Calculated net spin moments per atom of crystals that contain nitrogen

The values in the table below are the net spin moments per atom of 7 crystals that contain nitrogen, calculated with MS2 using VASP 6.6.1. The geometries come from an earlier relaxation with PBE, not from these calculations. The mean atomic mass follows from the formula of each crystal and is not one of the calculated results.

```
crystal  structure  mean atomic mass (u)  net moment per atom (μB)
Cr3SnN       Pm-3m                 57.74                       0.0
RuWCN         Pmm2                 77.73                       0.1
NbCrN2        P3m1                 43.23                       0.4
Hf3V2N5       Immm                 70.74                       0.4
MnMoN2       P-6m2                 44.73                       0.8
MnIr3N       Pm-3m                129.12                       1.0
Co2BrN        P3m1                 52.94                       1.2
```

Co2BrN comes out with the largest net spin moment per atom in the table (1.2 μB), and Cr3SnN with the smallest net spin moment per atom (0.0 μB). I looked for a link between the net spin moment per atom and the mean atomic mass, but within this table there is none that stands out.